Crystals that contain gallium, calculated shear modulus, maximum zone-centre phonon frequency without LO shift and Poisson's ratio

For 18 crystals that contain gallium, shear modulus, maximum zone-centre phonon frequency without LO shift and Poisson's ratio were calculated with LDA using CP2K and are tabulated below.

```
crystal       structure  shear modulus (GPa)  max. phonon at Γ, no LO shift (cm⁻¹)  Poisson's ratio
GaIn3H12           R-3m                23.49                                  1675           0.1813
GaBN2               R3m               141.76                                  1088           0.2656
Zn2GaPN4            I-4               109.25                                   879           0.2755
GaInAsN              Cm                29.27                                   629           0.3332
AlGaAg2S4           I-4                22.63                                   434           0.3703
Al3GaBiAs3          R3m                35.24                                   370           0.2683
GaS            P6_3/mmc                23.73                                   369           0.2467
AlGaSbAs     I2_12_12_1                38.07                                   358           0.2523
AlGaBiAs     I2_12_12_1                33.61                                   351           0.2567
Ga4Sb2AsP           I-4                41.78                                   350           0.2430
LaAlGa            P-6m2                55.60                                   333           0.1976
Ga4TeSe2S           R3m                20.37                                   318           0.2385
Ga4Te2SeS          P3m1                16.86                                   303           0.2726
Ga2TeSe             R3m                17.78                                   295           0.2540
GaAs           wurtzite                45.37                                   274           0.2442
GaInSbAs           Pmm2                29.87                                   231           0.2764
GaIn3Sb2As2        Pmm2                25.52                                   229           0.2963
GaIn2Sb3          I-4m2                24.83                                   206           0.2828
```

- AlGaAg2S4 has the highest Poisson's ratio (0.3703), GaIn3H12 the lowest Poisson's ratio (0.1813).
- Across the table, Poisson's ratio and shear modulus vary without a clear relation.
- The Poisson's ratio hardly separates GaBN2 (0.2656) from Al3GaBiAs3 (0.2683), while the shear modulus does, at 141.76 GPa and 35.24 GPa.